Minimum direct gap and mean nearest-neighbour distance of crystals that contain aluminium

The following table gives calculated values of minimum direct gap and mean nearest-neighbour distance for 11 crystals that contain aluminium. All values were obtained with revPBE in GPAW.

```
crystal    structure  minimum direct gap (eV)  mean nearest-neighbour distance (Å)
ScAlGa2O6         R3                     3.63                               1.9642
InAlN2           R3m                     0.73                               1.9777
GaAlP2          P3m1                     1.52                               2.4025
YAlGaN3         Imm2                     1.29                               2.1207
LaAl2BiO6        R32                     2.70                               2.0424
YAlO3           R-3c                     5.11                               1.9894
Al2AsP         P-4m2                     1.57                               2.4323
Al2GaInN4       P3m1                     1.13                               1.9586
AlBP2           P3m1                     1.17                               2.1050
InAlSb2        P-4m2                     0.27                               2.7631
AlInO3          R-3c                     1.98                               1.9778
```

Comparing the minimum direct gap with the mean nearest-neighbour distance across the table reveals no consistent pattern. Of the crystals listed, InAlSb2 has the largest mean nearest-neighbour distance, at 2.7631 Å, and Al2GaInN4 the smallest mean nearest-neighbour distance, at 1.9586 Å.